Electron affinity, minimum direct gap and ionisation energy of films with (010) faces

For 16 films with (010) faces we have calculated the electron affinity, minimum direct gap and ionisation energy with PBE0@PBE, using GPAW 26.7.0, and the results are collected in the following table. The geometry of each crystal comes from an earlier relaxation with PBEsol, which is a different method from the one used here.

```
crystal             crystal structure              film  electron affinity (eV)  minimum direct gap (eV)  ionisation energy (eV)
CaZnF4(010)                      Cmmm             7.1 Å                   2.402                     8.10                    10.5
GeSnO4(010)                      Cmmm            13.1 Å                   5.956                     3.31                     9.2
TaAlO4(010)                      Pbcn            16.9 Å                   2.758                     5.97                     8.7
Ta2O5(010)                       Pmmn            19.5 Å                   3.662                     4.54                     7.2
Rb2K3Cl5(010)                    C2/m             8.0 Å                   0.700                     6.17                     6.9
ZrHfO4(010)                      Pmmn             8.9 Å                   1.016                     5.71                     6.6
AlGa2AsP2(010)                     Cm             3.9 Å                   3.102                     3.47                     6.4
Al2GaIn3N6(010)                    Cm             5.0 Å                   4.016                     2.32                     6.3
Ca2ZrSnS6(010)                 P2_1/c             3.5 Å                   3.446                     2.83                     6.3
GaInN2(010)                    Pmc2_1            11.7 Å                   4.148                     2.08                     6.2
SiGe(010)                        Ama2   5.5 Å, H-capped                   2.657                     3.33                     6.0
Al2GaIn3As3P3(010)                 Cm            18.4 Å                   3.584                     2.61                     5.9
Al2In2As3P(010)                    Cm             6.2 Å                   4.308                     1.75                     5.9
Ga5SbAs2P2(010)                    Cm             8.0 Å                   3.438                     2.54                     5.7
ZrS2(010)                      P2_1/c             6.3 Å                   2.711                     2.75                     5.2
Si2Ge3Sn(010)                    Imm2  18.2 Å, H-capped                   3.063                     1.74                     4.8
```

The largest minimum direct gap in the table belongs to CaZnF4(010) (8.10 eV), the smallest to Si2Ge3Sn(010) (1.74 eV). As a broad tendency, the crystals with the larger minimum direct gap are also those with the higher ionisation energy, but the tendency admits exceptions.

ZrHfO4(010) is an exception: its minimum direct gap is larger than that of GeSnO4(010) (5.71 eV against 3.31 eV), yet its ionisation energy is lower, 6.6 eV against 9.2 eV. ZrS2(010) and GaInN2(010) also do not follow the tendency. With 2.75 eV, the minimum direct gap of ZrS2(010) is larger than the 2.08 eV of GaInN2(010), while the ionisation energy of ZrS2(010), 5.2 eV, is lower than that of GaInN2(010), 6.2 eV. Averaged over the 4 crystals that contain indium, the minimum direct gap comes to 2.19 eV, compared with 4.21 eV for the rest.